# Crystals of space group Fm-3m that contain niobium and their mean nearest-neighbour distance, formation energy and density of states near the Fermi level

This table covers mean nearest-neighbour distance, formation energy and density of states near the Fermi level for 16 crystals of space group Fm-3m that contain niobium. The numbers come from calculations. They were run in VASP with PBEsol.

```
crystal    mean nearest-neighbour distance (Å)  formation energy (eV/atom)  DOS within 0.2 eV of the Fermi level (states/eV per atom)
TiNbCl6                                   2.37                       -1.31                                                        0.6
NbW3                                      2.75                       -0.07                                                        0.4
ZrNbPb2O6                                 2.19                       -2.31                                                        0.4
HfNbSn2O6                                 2.18                       -2.25                                                        0.4
SrCaNb2O6                                 2.17                       -2.92                                                        0.2
HfNbIr6                                   2.76                       -0.73                                                        0.5
BaNb2PbO6                                 2.20                       -2.56                                                        0.3
ZrNbF6                                    2.07                       -2.97                                                        1.0
NaSr2NbS6                                 2.61                       -1.05                                                        0.8
ZrNbCl6                                   2.42                       -1.39                                                        0.6
SrNbRu2O6                                 2.09                       -1.20                                                        0.9
MgNb3                                     2.85                        0.30                                                        1.1
BaSrNb2O6                                 2.19                       -2.99                                                        0.2
Rb2NbCl6                                  2.65                       -1.68                                                        0.9
Ba2TiNbO6                                 2.18                       -3.12                                                        0.2
HfNbCl6                                   2.42                       -1.36                                                        0.7
```

- MgNb3 has the highest formation energy in the table, at 0.30 eV/atom. Ba2TiNbO6 has the lowest, at -3.12 eV/atom.
- The formation energy tends to follow the mean nearest-neighbour distance. Crystals whose mean nearest-neighbour distance is larger mostly have a formation energy that is higher.
- BaNb2PbO6 and SrNbRu2O6 break this trend. BaNb2PbO6 has the larger mean nearest-neighbour distance of the two, 2.20 Å against 2.09 Å. Yet its formation energy is lower: -2.56 eV/atom against -1.20 eV/atom.
- A further exception follows. For Rb2NbCl6, the mean nearest-neighbour distance is 2.65 Å. For TiNbCl6, it is 2.37 Å. So Rb2NbCl6 has the larger mean nearest-neighbour distance. But the formation energy of Rb2NbCl6 is lower, at -1.68 eV/atom against -1.31 eV/atom for TiNbCl6.
- Here the formation energy goes up and down: TiNbCl6 -1.31 eV/atom, ZrNbCl6 -1.39 eV/atom, HfNbCl6 -1.36 eV/atom. The only change is one element, going down its group.